### Calculated volume per atom, density of states near the Fermi level and density of elemental crystals

Listed below are 7 elemental crystals together with their volume per atom, density of states near the Fermi level and density, as calculated with r2SCAN+SOC in the unnamed code.

| crystal | structure | volume per atom (Å³) | DOS within 0.2 eV of the Fermi level (states/eV per atom) | density (g/cm³) |
|---|---|---|---|---|
| W | bcc | 15.92 | 0.356 | 19.180 |
| Ta | Pm-3n | 18.47 | 0.773 | 16.271 |
| Nb | bcc | 18.00 | 1.449 | 8.571 |
| Sn | I4/mmm | 27.22 | 0.501 | 7.242 |
| V | Pm-3n | 13.50 | 1.111 | 6.264 |
| La | hcp | 37.97 | 1.771 | 6.075 |
| Ti | Fddd | 17.20 | 1.913 | 4.621 |

In this set, no crystal exceeds Ti in density of states near the Fermi level (1.913 states/eV per atom), and none falls below W (0.356 states/eV per atom). On the whole, the density of states near the Fermi level is lower in crystals whose density is higher, although not in every case. One exception is Ta: its density of 16.271 g/cm³ is higher than that of Sn (7.242 g/cm³), but its density of states near the Fermi level, 0.773 states/eV per atom, is higher than the 0.501 states/eV per atom of Sn.